For each of 15 crystals that contain aluminium, the following table gives the Poisson's ratio, bulk modulus, minimum optical phonon frequency and estimated Vickers hardness as calculated with PET-MAD-S 1.6+D3(BJ) in UPET 0.3.1.

<table>
<tr><th>crystal</th><th>structure</th><th>Poisson's ratio</th><th>bulk modulus (GPa)</th><th>min. optical phonon at Γ (cm⁻¹)</th><th>estimated Vickers hardness (GPa)</th></tr>
<tr><td>Al4GaN5</td><td>R3m</td><td>0.2325</td><td>196.87</td><td>116</td><td>19.36</td></tr>
<tr><td>Al5GaN6</td><td>P31m</td><td>0.2394</td><td>197.67</td><td>213</td><td>18.83</td></tr>
<tr><td>Al2BAsP2</td><td>P3m1</td><td>0.2414</td><td>92.15</td><td>86</td><td>8.70</td></tr>
<tr><td>Al2BAsP2</td><td>I-4m2</td><td>0.2425</td><td>96.96</td><td>111</td><td>9.10</td></tr>
<tr><td>GaAlN2</td><td>P3m1</td><td>0.2510</td><td>198.06</td><td>190</td><td>17.86</td></tr>
<tr><td>GaAlP2</td><td>P3m1</td><td>0.2522</td><td>83.26</td><td>96</td><td>7.46</td></tr>
<tr><td>AlGa2Sb2As</td><td>Imm2</td><td>0.2561</td><td>57.70</td><td>60</td><td>5.08</td></tr>
<tr><td>Al2AsP</td><td>R3m</td><td>0.2570</td><td>75.45</td><td>90</td><td>6.61</td></tr>
<tr><td>AlGa2As3</td><td>Cmc2_1</td><td>0.2574</td><td>69.53</td><td>66</td><td>6.08</td></tr>
<tr><td>Al4AsP3</td><td>Pm</td><td>0.2584</td><td>80.51</td><td>90</td><td>7.00</td></tr>
<tr><td>Al2Ga2InAs5</td><td>R3m</td><td>0.2648</td><td>65.43</td><td>40</td><td>5.51</td></tr>
<tr><td>Al2PN</td><td>Pmc2_1</td><td>0.2704</td><td>135.20</td><td>152</td><td>11.07</td></tr>
<tr><td>Al7Sb4P3</td><td>R3m</td><td>0.2748</td><td>62.74</td><td>34</td><td>5.02</td></tr>
<tr><td>Al4In3As2P5</td><td>Cm</td><td>0.2757</td><td>71.61</td><td>52</td><td>5.70</td></tr>
<tr><td>AlGa3In3As7</td><td>R3m</td><td>0.2759</td><td>61.72</td><td>28</td><td>4.91</td></tr>
</table>

In most cases, a higher estimated Vickers hardness goes together with a lower Poisson's ratio. One deviation concerns Al2PN and AlGa2Sb2As, where the estimated Vickers hardness is higher for Al2PN (11.07 GPa, compared with 5.08 GPa for AlGa2Sb2As) but the Poisson's ratio of Al2PN (0.2704) is higher than that of AlGa2Sb2As (0.2561). The 3 crystals that contain indium have a mean Poisson's ratio of 0.2721, compared with 0.2528 for the rest.